The table lists the change in volume per atom, maximum gap near the Fermi level and distance to the site's neighbours of 18 point defects in crystals that contain germanium, calculated with r2SCAN in the unnamed plane-wave code.

| crystal | crystal structure | defect | change in volume (%) | max. gap near the Fermi level (eV) | mean distance to neighbours (Å) |
|---|---|---|---|---|---|
| ScGaSiGeO7 | P1 | B-doped, cell of 44 atoms | -2.508 | 3.4 | 1.478 |
| MgGeAs2 | I-42d | Ni-doped, cell of 32 atoms | -1.372 | 0.7 | 2.285 |
| Si3GeO8 | Cmmm | Al-doped, cell of 48 atoms | -0.262 | 5.0 | 1.867 |
| Mg2Ge | antifluorite | Li-doped, cell of 48 atoms | -0.165 | 0.5 | 2.778 |
| BeCdGe2P4 | I-4 | Hg-doped, cell of 40 atoms | -0.064 | 1.2 | 2.498 |
| Cu2GeTeS2 | Imm2 | P-doped, cell of 30 atoms | -0.034 | 0.3 | 2.248 |
| GeC | wurtzite | Al-doped, cell of 48 atoms | 0.081 | 2.7 | 2.002 |
| ZnCu2GeS4 | Pmn2_1 | P-doped, cell of 32 atoms | 0.200 | 0.8 | 2.253 |
| SiGeO4 | Cmmm | Al-doped, cell of 48 atoms | 0.941 | 4.1 | 1.877 |
| SiGe3O8 | C2/m | Al-doped, cell of 48 atoms | 1.034 | 3.3 | 1.883 |
| SiGe3 | R3m | Sb-doped, cell of 64 atoms | 1.208 | 0.5 | 2.627 |
| Si7Ge4Sn | Cm | Sb-doped, cell of 24 atoms | 1.740 | 0.3 | 2.642 |
| Ge3N4 | P6_3/m | 6.25% O | 1.741 | 2.0 | 1.911 |
| BaGeB2O6 | R-3 | 12.5% Al | 2.171 | 4.7 | 1.755 |
| Si5GeN8 | Pm | S-doped, cell of 42 atoms | 2.610 | 3.7 | 2.116 |
| Si3Ge5Sn2 | Imm2 | Sb-doped, cell of 30 atoms | 3.040 | 0.4 | 2.666 |
| Ge2N2O | Cmc2_1 | 12.5% P | 3.689 | 3.0 | 2.243 |
| Ga4GeO8 | C2/m | 12.5% S | 9.098 | 0.2 | 2.292 |

With 5.0 eV, Al-doped Si3GeO8 shows the largest maximum gap near the Fermi level. Ga4GeO8 with 12.5% S shows the smallest, with 0.2 eV. A larger maximum gap near the Fermi level mostly goes with a smaller distance to the site's neighbours. Compared with Ga4GeO8 with 12.5% S, Li-doped Mg2Ge has a larger maximum gap near the Fermi level, 0.5 eV against 0.2 eV, and nevertheless a larger distance to the site's neighbours, 2.778 Å against 2.292 Å. A further exception is Hg-doped BeCdGe2P4: its maximum gap near the Fermi level is larger than that of P-doped Cu2GeTeS2 (1.2 eV against 0.3 eV), yet its distance to the site's neighbours is larger (2.498 Å against 2.248 Å).